# Results for crystals of space group C2/m: densities of states near the Fermi level

Using the unnamed code at the PBEsol level, we obtain the densities of states near the Fermi level of 21 crystals of space group C2/m, listed in the table. The mean atomic mass does not come from the calculations. It follows from the formula.

```
crystal    DOS within 0.2 eV of the Fermi level (states/eV per atom)  mean atomic mass (u)
TiWGe                                                           0.41                 101.4
Li2CeYSe4                                                       0.85                  69.8
Ni7Pt                                                           1.57                  75.7
Sc6As2S                                                         1.01                  50.2
AlCuAg                                                          0.24                  66.1
Zr2Cu                                                           1.00                  82.0
NiCu5                                                           0.45                  62.7
CoGe                                                            0.55                  65.8
Ta2Br                                                           0.69                 147.3
NiCu2Pt                                                         0.63                  95.2
Ru2Mo                                                           0.83                  99.4
Fe5Ni2                                                          1.08                  56.7
TiAl                                                            0.66                  37.4
Cr5W2                                                           0.70                  89.7
Ni7Pd                                                           1.61                  64.7
Na                                                              0.47                  23.0
Ti5Te2Se2                                                       0.71                  72.5
ReW7                                                            0.60                 184.1
TiTaAl6                                                         0.31                  48.8
ZrTi3N4                                                         0.40                  36.4
Co6Ru                                                           1.46                  65.0
```

For these crystals, knowing the mean atomic mass tells us little about the density of states near the Fermi level. Ni7Pd has the highest density of states near the Fermi level in the table (1.61 states/eV per atom), and AlCuAg has the lowest density of states near the Fermi level (0.24 states/eV per atom).